Volume per atom and density of crystals of two elements

The volume per atom and density of 11 crystals of two elements were calculated with SevenNet 0.13.0 at the SevenNet-0 level and are collected in the table.

| crystal | volume per atom (Å³) | density (g/cm³) |
|---|---|---|
| AgBr (zinc blende) | 31.49 | 4.951 |
| Ir2Se3 (Pbcn) | 18.57 | 11.113 |
| Nb2Ni (I4/mcm) | 15.89 | 8.517 |
| SiO2 (P2_1) | 15.75 | 2.112 |
| TiW (CsCl type) | 15.72 | 12.236 |
| CoRu11 (Pmm2) | 13.78 | 11.754 |
| GeC (wurtzite) | 12.20 | 5.758 |
| Fe5Ni3 (C222) | 11.37 | 8.315 |
| FeNi3 (R-3m) | 10.95 | 8.794 |
| CrB (I4_1/amd) | 8.38 | 6.226 |
| TiH2 (fluorite) | 7.21 | 3.829 |

The largest volume per atom belongs to AgBr (31.49 Å³), the smallest volume per atom to TiH2 (7.21 Å³). Across these crystals, the volume per atom shows no clear trend with the density. The relation used is simple: mean atomic mass over volume per atom gives the density, and with u and Å³ a factor of 1.6605 converts it to g/cm³.